A look at effective electron mass, density and mean nearest-neighbour distance across crystals of space group C2/m

Below you'll find the effective electron mass, density and mean nearest-neighbour distance of 15 crystals of space group C2/m. Everything was calculated in VASP 6.6.1 at the r2SCAN+D3(BJ) level.

| crystal | electron mass (mₑ) | density (g/cm³) | mean nearest-neighbour distance (Å) |
|---|---|---|---|
| GaB3N4 | 0.7 | 3.3 | 1.51 |
| AlSe | 0.4 | 3.4 | 2.45 |
| SnH4N2F2 | 0.4 | 3.8 | 1.31 |
| InCuCl4 | 0.6 | 3.9 | 2.51 |
| TiSn2S6 | 1.1 | 4.0 | 2.50 |
| GaInS2 | 0.2 | 4.3 | 2.37 |
| Sb2S3 | 0.4 | 4.4 | 2.48 |
| ZrSn3Se2S6 | 0.5 | 4.6 | 2.59 |
| GeSnSe2S2 | 0.4 | 4.9 | 2.51 |
| PtSn2S6 | 0.5 | 5.3 | 2.46 |
| Sn3Se4S2 | 0.4 | 5.4 | 2.63 |
| Hf2SnS6 | 0.6 | 5.5 | 2.52 |
| BiCl | 0.2 | 6.5 | 2.83 |
| HfSeS | 0.6 | 6.7 | 2.58 |
| BiBr | 0.2 | 6.9 | 2.94 |

- Of all the crystals listed, BiBr comes out with the highest density, 6.9 g/cm³, while GaB3N4 has the lowest, 3.3 g/cm³.
- Roughly speaking, crystals with a larger mean nearest-neighbour distance tend to have a higher density too.
- It doesn't hold for InCuCl4 compared with PtSn2S6. Its mean nearest-neighbour distance is larger (2.51 Å against 2.46 Å), yet its density, at 3.9 g/cm³, is lower than that of PtSn2S6, at 5.3 g/cm³.
- ZrSn3Se2S6 and HfSeS show that matching mean nearest-neighbour distance doesn't mean matching density: 2.59 Å and 2.58 Å for mean nearest-neighbour distance, but 4.6 g/cm³ and 6.7 g/cm³ for density.